# A table of substitution energy and change in volume per atom for point defects in crystals that contain nickel

The table below lists the substitution energy and change in volume per atom of 13 point defects in crystals that contain nickel. All values were calculated with PET-OMat-S using UPET 0.3.1.

```json
[
  {"crystal": "Al4CoNi3", "crystal structure": "Im-3m", "defect": "B-doped, cell of 32 atoms", "substitution energy (eV)": 2.2, "change in volume (%)": -2.035},
  {"crystal": "Al4CoNiRu2", "crystal structure": "R-3m", "defect": "Mo-doped, cell of 32 atoms", "substitution energy (eV)": 2.1, "change in volume (%)": 1.059},
  {"crystal": "Co3NiSi8", "crystal structure": "Cmmm", "defect": "Au-doped, cell of 24 atoms", "substitution energy (eV)": 2.0, "change in volume (%)": 4.386},
  {"crystal": "CoNi2Si6", "crystal structure": "P-3m1", "defect": "As-doped, cell of 36 atoms", "substitution energy (eV)": 0.9, "change in volume (%)": 1.238},
  {"crystal": "ZnAl4Ni", "crystal structure": "I422", "defect": "Fe-doped, cell of 24 atoms", "substitution energy (eV)": 0.5, "change in volume (%)": -0.077},
  {"crystal": "LaNiBN", "crystal structure": "P4/nmm", "defect": "Al-doped, cell of 32 atoms", "substitution energy (eV)": 0.4, "change in volume (%)": 1.292},
  {"crystal": "Fe2Co3Ni3", "crystal structure": "P-4m2", "defect": "Mo-doped, cell of 32 atoms", "substitution energy (eV)": 0.4, "change in volume (%)": 0.841},
  {"crystal": "ScNiSb", "crystal structure": "half-Heusler", "defect": "Ir-doped, cell of 24 atoms", "substitution energy (eV)": 0.1, "change in volume (%)": 2.079},
  {"crystal": "Ni5Pd", "crystal structure": "C2/m", "defect": "Co-doped, cell of 36 atoms", "substitution energy (eV)": 0.0, "change in volume (%)": 0.008},
  {"crystal": "MnNi3", "crystal structure": "Cu3Au type", "defect": "V-doped, cell of 32 atoms", "substitution energy (eV)": -0.5, "change in volume (%)": -0.045},
  {"crystal": "YNi2", "crystal structure": "cubic Laves", "defect": "Rh-doped, cell of 24 atoms", "substitution energy (eV)": -0.6, "change in volume (%)": 0.994},
  {"crystal": "KNi2Se2", "crystal structure": "I4/mmm", "defect": "Mn-doped, cell of 25 atoms", "substitution energy (eV)": -0.6, "change in volume (%)": 1.537},
  {"crystal": "Al6Co2Ni3Ir", "crystal structure": "I4/mmm", "defect": "Rh-doped, cell of 24 atoms", "substitution energy (eV)": -0.8, "change in volume (%)": 1.110}
]
```

Knowing the change in volume per atom of a crystal here tells us little about its substitution energy. On average, the substitution energy is 1.1 eV for the 6 crystals that contain cobalt and -0.1 eV for the rest. Of all the crystals listed, B-doped Al4CoNi3 has the highest substitution energy, at 2.2 eV. The lowest substitution energy belongs to Rh-doped Al6Co2Ni3Ir, at -0.8 eV.